Each of the 10 crystals of two elements in the table was calculated with r2SCAN in VASP, and the table gives the resulting transverse speed of sound, longitudinal speed of sound and mean nearest-neighbour distance.

```
crystal	structure	transverse speed of sound (km/s)	longitudinal speed of sound (km/s)	mean nearest-neighbour distance (Å)
BaTe	rock salt	1.91	3.3	3.54
LaCd	CsCl type	1.68	3.2	3.40
SnTe	NiAs type	1.83	3.3	3.21
ThIr	Cmcm	1.24	3.4	2.90
VSe	Cmcm	2.98	5.1	2.64
Cu3Pt	Cu3Au type	2.16	4.6	2.61
VNi2	Immm	3.29	6.5	2.50
PtSi2	Pnnm	2.99	5.5	2.39
PdP2	Pa-3	4.10	6.9	2.25
Ta2N	P-31m	3.18	5.7	2.15
```

- The mean nearest-neighbour distance ranges from 2.15 Å for Ta2N to 3.54 Å for BaTe.
- Crystals with a higher longitudinal speed of sound tend to have a smaller mean nearest-neighbour distance, though not in every case.
- The comparison of BaTe with LaCd runs against the tendency: the longitudinal speed of sound of BaTe is higher (3.3 km/s against 3.2 km/s), whereas its mean nearest-neighbour distance is larger (3.54 Å against 3.40 Å).